The table below lists the volume per atom and formation energy of 12 crystals of space group C2/m, which I calculated with rev-vdW-DF2 in VASP.

| crystal | volume per atom (Å³) | formation energy (eV/atom) |
|---|---|---|
| ZrPtSe4 | 23.50 | −0.770 |
| MnCl2 | 22.14 | −1.173 |
| Ta2Mo3 | 16.44 | −0.103 |
| CoCl2 | 20.03 | −0.676 |
| SiSeCl2 | 23.14 | −0.300 |
| Tl2SnTe3 | 35.53 | −0.201 |
| FeNi2Br6 | 23.64 | −0.604 |
| MnBiSe3 | 24.67 | −0.296 |
| TaPt2S6 | 19.26 | −0.627 |
| PtSbS3 | 21.01 | −0.289 |
| ZrHfBr4Cl2 | 28.72 | −1.715 |
| Ga2In4Se9 | 25.62 | −0.455 |

There was no clear trend between the volume per atom and the formation energy in this set.